Here are 6 crystals of space group Cmmm, each with its mean nearest-neighbour distance, lattice parameter c and minimum optical phonon frequency as calculated using PBE+D3(BJ) in the unnamed plane-wave code.

```
crystal  mean nearest-neighbour distance (Å)  c (Å)  min. optical phonon at Γ (cm⁻¹)
AuBiBr4                                2.810   4.13                            -31.7
AuBiCl4                                2.680   4.01                            -99.9
InAuF4                                 2.155   3.35                           -115.2
ScAuF4                                 2.089   3.19                           -123.3
GaAuF4                                 1.997   2.97                            -45.8
AlAuF4                                 1.920   2.84                            -52.5
```

The mean nearest-neighbour distance spans the range from 1.920 Å for AlAuF4 to 2.810 Å for AuBiBr4. Every crystal holds the same place in the ranking by lattice parameter c as in the ranking by mean nearest-neighbour distance.

In the table of phonon frequencies, a negative value stands for an imaginary frequency, which means the structure is not stable in this form.